# Point defects in crystals that contain magnesium: maximum shift of a host atom, gap between filled and empty levels and outward shift of the neighbours

The table lists the maximum shift of a host atom, gap between filled and empty levels and outward shift of the neighbours of 6 point defects in crystals that contain magnesium, calculated with PBEsol in GPAW 26.7.0.

| crystal | crystal structure | defect | max. shift of a host atom (Å) | gap between filled and empty levels (eV) | mean outward shift of neighbours (Å) |
|---|---|---|---|---|---|
| MgAl2Se2S2 | I4_1md | Al vacancy, cell of 27 atoms | 0.31 | 0.0 | 0.10 |
| MgSiAs2O8 | Amm2 | As vacancy (site 1 of 2), cell of 23 atoms | 0.71 | 0.0 | -0.14 |
| Mg2Ge | antifluorite | Mg-on-Ge antisite, cell of 24 atoms | 0.07 | 0.0 | 0.07 |
| Mg3ZnO4 | Pm-3m | O vacancy (next to 6 Mg), cell of 31 atoms | 0.02 | 1.4 | 0.02 |
| MgZnGe2O6 | R3 | Ge-on-Zn antisite, cell of 40 atoms | 0.10 | 1.6 | 0.10 |
| RbMgHBr2 | Pmmm | Mg vacancy, cell of 29 atoms | 2.58 | 3.4 | -0.05 |

Within this set of crystals, the gap between filled and empty levels cannot be inferred from the maximum shift of a host atom, since no clear connection between the two is present.